Crystals that contain oxygen: band gap and volume per atom

In the table below, 8 crystals that contain oxygen are listed together with their band gap and volume per atom, which were calculated with LDA using the unnamed code. Unlike the other columns, the mean atomic mass was not calculated but derived from the formula. Volumes calculated with LDA are usually slightly smaller than measured ones, so the densities come out slightly too high.

```
crystal  structure  band gap (eV)  volume per atom (Å³)  mean atomic mass (u)
PbO2         I-42d            0.3                  18.8                  79.7
SnO         Pmn2_1            1.2                  17.3                  67.4
SiO2          Pbcn            6.1                   7.5                  20.0
BaSeO         I4mm            0.9                  24.3                  77.4
BaO      rock salt            1.7                  20.1                  76.7
PbZrO3        Amm2            2.6                  14.1                  69.3
ZnO2          Pa-3            2.3                   9.2                  32.5
SiO2        P6_522            5.7                  17.8                  20.0
```

The volume per atom ranges from 7.5 Å³ for SiO2 (Pbcn) to 24.3 Å³ for BaSeO. As a rule, the crystals with the larger volume per atom are also those with the higher mean atomic mass. SiO2 (P6_522) and PbZrO3 run against this tendency. Although SiO2 (P6_522) has the larger volume per atom (17.8 Å³, compared with 14.1 Å³ for PbZrO3), its mean atomic mass of 20.0 u is lower than the 69.3 u of PbZrO3.